### Films with (11-20) faces: calculated electron affinity, ionisation energy and band gap

For 9 films with (11-20) faces, the electron affinity, ionisation energy and band gap were obtained from PBEsol calculations in the unnamed plane-wave code and are collected in the following table.

| crystal | crystal structure | film | electron affinity (eV) | ionisation energy (eV) | band gap (eV) |
|---|---|---|---|---|---|
| Y3AlN4(11-20) | R-3m | 6.7 Å | 1.9 | 3.047 | 1.125 |
| Li2BrCl(11-20) | P3m1 | 4.0 Å | 1.9 | 7.475 | 5.543 |
| Mg2BrCl3(11-20) | P-6m2 | 4.3 Å | 3.4 | 7.044 | 3.657 |
| ScInSe2(11-20) | R3m | 3.8 Å | 3.7 | 5.356 | 1.688 |
| MgZnCd2S4(11-20) | P3m1 | 10.0 Å | 4.0 | 6.029 | 2.077 |
| Ga3In2As5(11-20) | R3m | 8.3 Å | 4.0 | 4.963 | 0.997 |
| AlGa2InSb4(11-20) | R3m | 11.0 Å | 4.1 | 4.614 | 0.480 |
| La2MgMnO6(11-20) | R-3 | 8.2 Å | 4.2 | 5.418 | 1.197 |
| AlGa4P5(11-20) | R3m | 5.8 Å | 5.1 | 5.469 | 0.334 |

Crystals with a larger electron affinity tend to have a smaller band gap. Contrary to this tendency, MgZnCd2S4(11-20) has a larger electron affinity than Y3AlN4(11-20) (4.0 eV against 1.9 eV), while its band gap is larger (2.077 eV against 1.125 eV).